Below, 14 crystals that contain zinc are listed together with their band gaps, which were obtained from mBJ calculations in VASP. Prior to these calculations, all structures were relaxed with PBEsol. The mean atomic mass is included for reference and follows from the formula rather than from the calculations.

| crystal | band gap (eV) | mean atomic mass (u) |
|---|---|---|
| ZnSnSb2 (I-42d) | 0.495 | 106.90 |
| Mg3ZnCd4Te8 (I-4m2) | 2.312 | 100.55 |
| Mg2Zn3Te5 (Imm2) | 2.751 | 88.28 |
| ZnIn4CdO8 (F-43m) | 3.191 | 54.65 |
| Zn3WN4 (Pmn2_1) | 3.371 | 54.50 |
| Ba2ZnMoO6 (Fm-3m) | 2.861 | 53.20 |
| Zn2CdO3 (I-4m2) | 1.831 | 48.53 |
| Zn2SnO4 (Pbam) | 2.860 | 44.78 |
| HfZn4SiO8 (I-4) | 4.481 | 42.58 |
| MgZn2CdO4 (Cm) | 2.424 | 41.43 |
| MgZnGe2O6 (Cm) | 3.493 | 33.09 |
| Sc2ZnO4 (R3m) | 4.599 | 31.33 |
| MgZnO2 (Pm) | 3.539 | 30.42 |
| MgZnF4 (I4_1md) | 7.744 | 27.61 |

The smallest band gap was calculated for ZnSnSb2 and the largest for MgZnF4, with values of 0.495 eV and 7.744 eV respectively. A tendency is seen for the mean atomic mass to fall as the band gap rises: a larger band gap mostly goes with a lower mean atomic mass. One exception is given by Zn3WN4, whose band gap (3.371 eV) is larger than that of MgZn2CdO4 (2.424 eV) while its mean atomic mass (54.50 u) is higher than that of MgZn2CdO4 (41.43 u).